Below are the band gaps of 6 crystals of space group Pmn2_1 that contain selenium. They were calculated, not measured. The method was r2SCAN, and the program was VASP. Each crystal structure was first relaxed with PBE. The present values were calculated afterwards. Mean atomic masses come from the formulas alone. No calculation was needed for them.

| crystal | band gap (eV) | mean atomic mass (u) |
|---|---|---|
| Ca2SeSO6 | 4.6 | 28.7 |
| Al2SeS | 2.1 | 41.2 |
| In2SeS | 1.6 | 85.2 |
| Sn2SeS | 0.9 | 87.1 |
| TaVSe5 | 0.7 | 89.5 |
| RuTeSe | 0.7 | 102.5 |

The table shows a tendency. A higher mean atomic mass usually comes with a smaller band gap.